What follows is a table of 11 crystals that contain gallium with their mean nearest-neighbour distance and Debye temperature. None of the values is measured. All were calculated at the PET-MAD-S 1.6 level using UPET 0.3.1.

\begin{tabular}{lrr}
\hline
crystal & mean nearest-neighbour distance (Å) & elastic Debye temperature (K) \\
\hline
GaInTl2Se4 (I-42m) & 2.693 & 150.03 \\
GaInSb2 (R-3m) & 2.915 & 205.52 \\
Ga2In2SbAs3 (R3m) & 2.535 & 253.74 \\
Al4GaSb5 (I-4) & 2.673 & 261.79 \\
Ga3In4As7 (C2) & 2.521 & 268.42 \\
AlGa3Sb2N2 (Cm) & 2.123 & 329.10 \\
ScGaIn4N6 (Cm) & 2.058 & 419.22 \\
AlGaPN (Pm) & 2.040 & 546.63 \\
Sr2VGaO6 (P4/mmm) & 2.035 & 640.09 \\
Al3GaPN3 (Cm) & 1.961 & 698.98 \\
GaAlN2 (Pmn2\_1) & 1.901 & 744.70 \\
\hline
\end{tabular}

Of all the crystals listed, GaAlN2 has the highest Debye temperature (744.70 K) and GaInTl2Se4 the lowest (150.03 K). On the whole, crystals with a higher Debye temperature have a smaller mean nearest-neighbour distance, though there are exceptions. The tendency does not always hold. For GaInSb2 the Debye temperature is 205.52 K, for GaInTl2Se4 it is 150.03 K. The mean nearest-neighbour distance of GaInSb2 is 2.915 Å, which is larger than the 2.693 Å of GaInTl2Se4.